Calculated bulk modulus, elastic constant C11 and minimum optical phonon frequency of crystals that contain gallium

The table lists the bulk modulus, elastic constant C11 and minimum optical phonon frequency of 12 crystals that contain gallium, which we calculate with PET-OMat-S+D3(BJ) in UPET.

| crystal | structure | bulk modulus (GPa) | C11 (GPa) | min. optical phonon at Γ (cm⁻¹) |
|---|---|---|---|---|
| Ga8Se5S3 | P3m1 | 32.7 | 101.6 | 14.1 |
| Ga4Te3Se | P3m1 | 23.9 | 75.3 | 18.4 |
| Ga4Te3S | P3m1 | 25.0 | 74.8 | 18.8 |
| GaInSe2 | P-6m2 | 29.6 | 78.3 | 19.1 |
| Ga4B2Sb3As3 | P3m1 | 63.9 | 89.1 | 25.0 |
| AlGa2In3As6 | P3m1 | 60.6 | 100.9 | 27.7 |
| AlGa4InAs6 | R3 | 63.8 | 115.2 | 47.9 |
| Al6GaAs7 | I-4m2 | 72.2 | 133.5 | 51.9 |
| Ga2TeS | R3m | 28.5 | 80.9 | 53.8 |
| Al2GaSbP2 | I-4m2 | 70.9 | 128.1 | 69.8 |
| Sc4Al2GaN7 | R3m | 219.3 | 431.6 | 85.8 |
| ScAlGaN3 | P3m1 | 230.3 | 457.0 | 135.9 |

In most cases a higher bulk modulus comes with a higher elastic constant C11. A comparison of Ga4B2Sb3As3 and Ga8Se5S3 runs against this tendency. Ga4B2Sb3As3 has the higher bulk modulus of the two (63.9 GPa against 32.7 GPa), while its elastic constant C11 (89.1 GPa) is lower than that of Ga8Se5S3 (101.6 GPa). The elastic constant C11 spans from 74.8 GPa for Ga4Te3S to 457.0 GPa for ScAlGaN3.